Calculated mean nearest-neighbour distance, work function and density of states near the Fermi level of films that contain silicon

The following mean nearest-neighbour distance, work function and density of states near the Fermi level of 17 films that contain silicon come from calculations I ran in GPAW 26.7.0 with PBE.

```
crystal          crystal structure                     film  mean nearest-neighbour distance (Å)  work function (eV)  DOS within 0.2 eV of the Fermi level (states/eV per atom)
SiC(010)                        Cm                    8.4 Å                                1.722                4.83                                                       0.23
CoSi2(111)                fluorite                    6.2 Å                                2.304                5.13                                                       0.57
CoAuSi2(010)                Pmc2_1                   12.0 Å                                2.342                4.34                                                       0.58
NiPtSiGe(010)               Pmc2_1                   12.0 Å                                2.364                4.66                                                       0.49
PdPtSi2(010)                P2_1/m                    7.2 Å                                2.404                4.77                                                       0.37
Pt2SiGe(100)                Pmn2_1                    7.3 Å                                2.426                4.76                                                       0.44
PdPtSi4(11-20)                R-3m                    6.5 Å                                2.499                4.69                                                       0.55
TiPdSi2(010)                Pmn2_1                   11.8 Å                                2.516                4.59                                                       0.62
TiSiGe(001)                   C2/c                    4.3 Å                                2.532                3.86                                                       0.76
LaMnSi(100)                 P4/nmm                    8.0 Å                                2.552                2.92                                                       1.05
MoSiGe(100)                   Cmmm                    9.3 Å                                2.575                4.25                                                       0.57
Ta3Si4Ge2(001)                C222                   20.0 Å                                2.578                4.27                                                       0.56
TiTaSi2(010)                  Immm                    6.8 Å                                2.586                3.84                                                       0.83
VWSi2Ge2(010)                 Cmmm                   16.1 Å                                2.586                4.46                                                       0.49
ZrHf2TiSi4(100)                  –  11 Å, Ti at the surface                                2.602                3.99                                                       0.58
BaSi2(11-20)             CdI2 type                   12.2 Å                                2.741                2.99                                                       0.31
BaY2Si3(100)                     –    8 Å, Y at the surface                                2.790                3.82                                                       1.08
```

The mean nearest-neighbour distance is largest for BaY2Si3(100) and smallest for SiC(010). On the whole, the mean nearest-neighbour distance falls as the work function rises, though not for every pair. ZrHf2TiSi4(100) goes against this. Its work function is larger than that of LaMnSi(100) (3.99 eV against 2.92 eV), yet its mean nearest-neighbour distance is larger (2.602 Å against 2.552 Å). Although the work function of SiC(010) (4.83 eV) is close to that of Pt2SiGe(100) (4.76 eV), their values of mean nearest-neighbour distance, 1.722 Å and 2.426 Å, are well separated.